### Crystals of space group Pmc2_1 that contain selenium compared by band gaps

For 9 crystals of space group Pmc2_1 that contain selenium, the band gaps were computed with r2SCAN, using VASP 6.6.1. The results are given in the table. We took the structures as relaxed with PBEsol and did not relax them again. No calculation was needed for the mean atomic mass, since it follows from the formula.

| crystal | mean atomic mass (u) | band gap (eV) |
|---|---|---|
| Cd2SeS | 83.96 | 1.358 |
| MgZnSe2 | 61.91 | 2.537 |
| Fe2SeS | 55.68 | 0.000 |
| Ti2SeS | 51.69 | 0.000 |
| MgCdSe2 | 73.66 | 2.176 |
| Ge2SeS | 64.07 | 0.782 |
| ZnCdSeS | 72.21 | 1.577 |
| ZnCdSe2 | 83.93 | 1.420 |
| Sn2SeS | 87.11 | 0.437 |

We see no clear trend connecting the band gap to the mean atomic mass here. If we separate out the 6 crystals that contain sulfur, their mean band gap comes to 0.692 eV, against 2.044 eV for the rest.